### The substitution energy, distance to the site's neighbours and density of states near the Fermi level of lead-doped crystals that contain nickel

Below are calculated substitution energy, distance to the site's neighbours and density of states near the Fermi level for 6 lead-doped crystals that contain nickel. The calculations used r2SCAN and ran in the unnamed code.

| crystal | crystal structure | defect | substitution energy (eV) | mean distance to neighbours (Å) | DOS within 0.4 eV of the Fermi level (states/eV per atom) |
|---|---|---|---|---|---|
| Co2NiS4 | I4_1/amd | Pb-doped, cell of 28 atoms | 2.48 | 2.5914 | 0.57 |
| Ni4Si3Ge | R3 | Pb-doped, cell of 32 atoms | 2.14 | 2.6262 | 0.38 |
| InNi3Sn2 | P6/mmm | Pb-doped, cell of 36 atoms | 0.79 | 2.6643 | 0.43 |
| Ni2Pt2SiGe3 | Pm | Pb-doped, cell of 32 atoms | 4.52 | 2.8331 | 0.38 |
| Al3Ni2 | P-3m1 | Pb-doped, cell of 30 atoms | 1.81 | 2.7854 | 0.26 |
| InNi | P6/mmm | Pb-doped, cell of 36 atoms | 0.47 | 2.6340 | 0.48 |

At the top for density of states near the Fermi level stands Pb-doped Co2NiS4, with 0.57 states/eV per atom. At the bottom stands Pb-doped Al3Ni2, with 0.26 states/eV per atom. Sort the crystals by distance to the site's neighbours, and the density of states near the Fermi level mostly falls as you go. The tendency does not hold for Pb-doped InNi3Sn2 and Pb-doped Ni4Si3Ge. With 2.6643 Å against 2.6262 Å, Pb-doped InNi3Sn2 has the larger distance to the site's neighbours, but with 0.43 states/eV per atom against 0.38 states/eV per atom, its density of states near the Fermi level is higher. The defect energies refer to the pure elements as the source and sink of atoms. The defects themselves are neutral.